We report volume per atom and formation energy of 17 crystals that contain barium, all computed with r2SCAN using VASP 6.6.1.

```
crystal     structure  volume per atom (Å³)  formation energy (eV/atom)
BaCuSb       P6_3/mmc                  29.3                     -0.8442
BaLi2          P6/mmm                  38.3                      0.0501
BaPd2P2        P4/mmm                  20.9                     -0.9042
Ba2GeSe2S2     P2_1/m                  29.7                     -1.6407
BaSr2Nb2O8        R3m                  16.4                     -3.1809
BaPtPb          P2_13                  32.1                     -0.7724
BaSrS3         I4_1md                  27.7                     -1.8808
BaHfSnPbO6     P4/mmm                  14.0                     -2.6691
BaCaWPbO6         I-4                  14.5                     -2.6374
BaSrTiNbO6      F-43m                  12.9                     -3.3315
BaTiSe3          Amm2                  26.6                     -1.6619
Ba2Bi          I4/mmm                  45.3                     -0.9956
BaAg5          P6/mmm                  22.7                     -0.1669
BaCaHf2O6        Pmm2                  14.1                     -3.6844
Ba2LuRuO6       Fm-3m                  14.3                     -2.7981
Ba6GaBiO2      P4/mmm                  32.3                     -1.5522
Ba3GaPO7       P6_3mc                  18.0                     -2.8407
```

Among these crystals, Ba2Bi shows the largest volume per atom and BaSrTiNbO6 the smallest, with 45.3 Å³ and 12.9 Å³. A larger volume per atom tends to go with a higher formation energy. Compared with BaAg5, Ba6GaBiO2 has a larger volume per atom, 32.3 Å³ against 22.7 Å³, but a lower formation energy, -1.5522 eV/atom against -0.1669 eV/atom. A further exception is Ba2GeSe2S2: its volume per atom is larger than that of BaPd2P2 (29.7 Å³ vs. 20.9 Å³), yet its formation energy is lower (-1.6407 eV/atom vs. -0.9042 eV/atom). Crystals that contain oxygen (8 in total) average 17.1 Å³ in volume per atom, the others 30.3 Å³.